# Computed density, band gap and volume per atom of selected crystals of 5 elements

For 11 crystals of 5 elements, the density, band gap and volume per atom were calculated with PBE, using GPAW, and are summarised in the table.

```
crystal               density (g/cm³)  band gap (eV)  volume per atom (Å³)
SrCaHfGeO6 (F-43m)               6.30           4.18                  12.5
SrCaTiSnO6 (Pmmm)                5.07           2.84                  12.8
MgHfTiPbO6 (R3m)                 6.84           2.73                  13.4
Cu2AgAu2PdSn2 (Pm)              11.50           0.00                  17.6
CoPd3Te2SeS (P3m1)               8.16           0.00                  18.9
Al3In3SbAs2P3 (P31m)             4.24           0.31                  25.8
Al3Ga3Bi2Sb3As (Cm)              5.32           0.00                  29.8
Cs2LaYZn2Te6 (C2/m)              4.95           1.52                  38.8
Cs2K2Ag2BiSb (Pm)                4.52           0.93                  40.9
CsRbCdSnI6 (Pm)                  4.42           0.85                  45.5
CsRb2KI2Br2 (I-4m2)              3.19           3.83                  49.2
```

On the whole, the volume per atom is smaller where the density is higher, although the tendency is not strict. The tendency does not hold for Cu2AgAu2PdSn2 compared with SrCaHfGeO6. With density values of 11.50 g/cm³ and 6.30 g/cm³, their volumes per atom are 17.6 Å³ and 12.5 Å³, so the volume per atom of Cu2AgAu2PdSn2 is larger. The higher density of Cu2AgAu2PdSn2 compared with SrCaHfGeO6 is explained by a higher mean atomic mass, 121.6 u against 47.5 u. The larger volume per atom of Cu2AgAu2PdSn2 is outweighed by this, as density is mean atomic mass over volume per atom.